### Computed electron affinity, minimum direct gap and ionisation energy for films with (11-20) faces

In this section I turn to 20 films with (11-20) faces. Their electron affinity, minimum direct gap and ionisation energy, as listed below, come from calculations with PBEsol that I carried out in GPAW 26.7.0. The geometries come from an earlier relaxation with LDA.

| crystal | crystal structure | film | electron affinity (eV) | minimum direct gap (eV) | ionisation energy (eV) |
|---|---|---|---|---|---|
| NaYF4(11-20) | – | 8 Å, Y at the surface | 1.22 | 6.16 | 7.382 |
| Na2YSbF8(11-20) | – | 8 Å, Sb at the surface | 1.74 | 4.75 | 6.477 |
| Na2YTlF8(11-20) | – | 8 Å, Tl at the surface | 4.15 | 3.69 | 7.753 |
| CsICl2(11-20) | R-3m | 12.0 Å | 3.59 | 2.33 | 5.723 |
| Cd2TeSe(11-20) | P3m1 | 4.4 Å | 3.45 | 2.22 | 5.667 |
| LiGaO2(11-20) | R-3m | 4.3 Å | 3.34 | 2.16 | 5.446 |
| Ga2AsP(11-20) | R3m | 3.9 Å | 3.76 | 1.91 | 5.415 |
| CdPbTeSe(11-20) | R3m | 4.2 Å | 3.53 | 1.88 | 4.914 |
| Cd2TeS(11-20) | P3m1 | 6.5 Å | 3.84 | 1.80 | 5.635 |
| Ga2SbP(11-20) | R3m | 4.0 Å | 3.54 | 1.75 | 5.096 |
| GaAlP2(11-20) | P3m1 | 11.5 Å | 4.10 | 1.68 | 5.580 |
| GaInAsN(11-20) | R3m | 3.6 Å | 3.58 | 1.58 | 5.144 |
| Al2AsP(11-20) | P3m1 | 5.9 Å | 4.53 | 1.37 | 5.593 |
| AlInSbP(11-20) | R3m | 8.4 Å | 3.95 | 1.10 | 4.863 |
| Al2GaP3(11-20) | P3m1 | 9.6 Å | 4.61 | 1.09 | 5.511 |
| GaInSb2(11-20) | R3m | 8.9 Å | 3.76 | 1.03 | 4.486 |
| LiZnSb(11-20) | P6_3mc | 4.3 Å | 3.34 | 0.96 | 4.293 |
| GaInN2(11-20) | P3m1 | 10.0 Å | 4.56 | 0.83 | 5.389 |
| ZnCdO2(11-20) | R3m | 8.3 Å | 4.87 | 0.78 | 5.644 |
| InCuPI(11-20) | R3m | 6.2 Å | 4.10 | 0.75 | 4.832 |

The largest minimum direct gap in the table belongs to NaYF4(11-20) and the smallest to InCuPI(11-20). On the whole, crystals with a higher ionisation energy also have a larger minimum direct gap, although the rule is not without exceptions. A counterexample: ZnCdO2(11-20) (ionisation energy 5.644 eV, minimum direct gap 0.78 eV) and CdPbTeSe(11-20) (ionisation energy 4.914 eV, minimum direct gap 1.88 eV). The ionisation energy of ZnCdO2(11-20) is higher, yet its minimum direct gap is smaller. Among the crystals that contain sodium, of which there are 3, the minimum direct gap averages 4.87 eV, while among the rest it averages 1.48 eV.